Calculated maximum zone-centre phonon frequency without LO shift and mean nearest-neighbour distance for crystals that contain selenium

This data set lists the maximum zone-centre phonon frequency without LO shift and mean nearest-neighbour distance of 8 crystals that contain selenium, all calculated with PET-OMat-S+D3(BJ) in UPET 0.3.1.

```
crystal	structure	max. phonon at Γ, no LO shift (cm⁻¹)	mean nearest-neighbour distance (Å)
BiSbSe3	R3m	196	2.863
GeSnSb4Se8	Cm	210	2.781
Zr4Se3S5	P3m1	340	2.600
Hf5Se2S8	P-3m1	333	2.555
W4TeSe7	Cm	301	2.551
GaInSeS	P-6m2	316	2.513
Mo3TeSeS4	Cm	438	2.443
Zn2SiGeSe6	R3	350	2.415
```

The highest maximum zone-centre phonon frequency without LO shift in the table belongs to Mo3TeSeS4, at 438 cm⁻¹. The lowest belongs to BiSbSe3, at 196 cm⁻¹. The maximum zone-centre phonon frequency without LO shift and the mean nearest-neighbour distance tend to run in opposite directions here: a higher maximum zone-centre phonon frequency without LO shift usually comes with a smaller mean nearest-neighbour distance. Zr4Se3S5 and W4TeSe7 go against this tendency. The maximum zone-centre phonon frequency without LO shift of Zr4Se3S5 (340 cm⁻¹) is higher than that of W4TeSe7 (301 cm⁻¹), yet its mean nearest-neighbour distance (2.600 Å) is larger than the mean nearest-neighbour distance of W4TeSe7 (2.551 Å). The 4 crystals that contain sulfur have a mean maximum zone-centre phonon frequency without LO shift of 357 cm⁻¹, and the others one of 264 cm⁻¹. Whether each of these crystals can be made is not something these calculations can show. Some exist only on paper.